Calculated maximum zone-centre phonon frequency without LO shift, shear modulus, elastic constant C11 and elastic constant C33 of crystals that contain carbon

This table holds calculated maximum zone-centre phonon frequency without LO shift, shear modulus, elastic constant C11 and elastic constant C33 for 16 crystals that contain carbon. The method is PET-OMat-S, and the program is UPET 0.3.1.

| crystal | structure | max. phonon at Γ, no LO shift (cm⁻¹) | shear modulus (GPa) | C11 (GPa) | C33 (GPa) |
|---|---|---|---|---|---|
| Ru4SiC3 | R3 | 680.4 | 39.0 | 242.77 | 184.90 |
| Si3Ge2Sn2C3 | R3m | 774.0 | 59.4 | 174.85 | 234.72 |
| Ti4AlCdC2 | P-6m2 | 644.4 | 78.6 | 267.55 | 246.24 |
| Hf4AlGeC2 | P-6m2 | 585.3 | 97.1 | 270.70 | 252.95 |
| HfNbAlC | P-3m1 | 617.2 | 100.8 | 272.37 | 255.22 |
| ZrAl2W3C2 | P3m1 | 632.0 | 94.3 | 284.99 | 277.32 |
| TiAlWC | P6_3mc | 670.0 | 112.7 | 307.29 | 330.93 |
| NbVC | P3m1 | 614.5 | 75.4 | 375.83 | 358.80 |
| Cr6AlSiC4 | P-6m2 | 716.6 | 117.2 | 344.69 | 364.46 |
| Mg2Ni4RhRuC2 | I4/mmm | 778.8 | 85.3 | 264.07 | 426.95 |
| Hf2TiC3 | P-3m1 | 664.3 | 163.6 | 448.71 | 433.43 |
| Hf2TiCN2 | P3m1 | 616.4 | 161.2 | 448.54 | 434.39 |
| Zr4CN3 | I4/mmm | 549.2 | 147.5 | 486.53 | 470.71 |
| ZrTa6C7 | R-3m | 654.4 | 181.8 | 526.94 | 488.23 |
| TiNb3CN3 | P4/mmm | 553.5 | 130.1 | 572.28 | 562.34 |
| HfTa2C3 | I4/mmm | 639.6 | 188.7 | 522.45 | 617.70 |

A higher elastic constant C11 tends to go with a higher elastic constant C33. Compare ZrAl2W3C2 with Mg2Ni4RhRuC2. With 284.99 GPa, ZrAl2W3C2 has the higher elastic constant C11 (against 264.07 GPa), yet its elastic constant C33 of 277.32 GPa is lower than the 426.95 GPa of Mg2Ni4RhRuC2.